# Calculated minimum direct gap, ionisation energy and electron affinity for films with (001) faces

The table below lists the minimum direct gap, ionisation energy and electron affinity of 8 films with (001) faces, all calculated with HSE06 in VASP 6.6.1. These calculations start from structures that had already been relaxed with PBE.

```
crystal,crystal structure,film,minimum direct gap (eV),ionisation energy (eV),electron affinity (eV)
Si(001),diamond,"9.6 Å, H-capped",2.019,5.5,3.528
NaBiO2(001),C2/c,4.8 Å,3.484,5.6,2.102
Ag2Se(001),P2_12_12_1,15.4 Å,0.473,5.6,5.248
CsGaS2(001),C2/c,5.5 Å,3.809,5.7,1.869
CsCl(001),rock salt,10.6 Å,5.749,6.7,0.984
HfO2(001),I4_1/amd,13.2 Å,5.182,6.9,1.886
SnO2(001),rutile,4.9 Å,2.089,7.4,5.579
AlPO4(001),P2_1,13.5 Å,6.252,9.1,2.875
```

A quick scan shows that the electron affinity ranges from 0.984 eV for CsCl(001) up to 5.579 eV for SnO2(001). One trend stands out: when the minimum direct gap is larger, the electron affinity is in most cases smaller. Not every pair follows it. Compare AlPO4(001) and CsGaS2(001): the minimum direct gap of AlPO4(001) is 6.252 eV, that of CsGaS2(001) is 3.809 eV, but for the electron affinity we find 2.875 eV for AlPO4(001) and 1.869 eV for CsGaS2(001), so the electron affinity of AlPO4(001) is larger.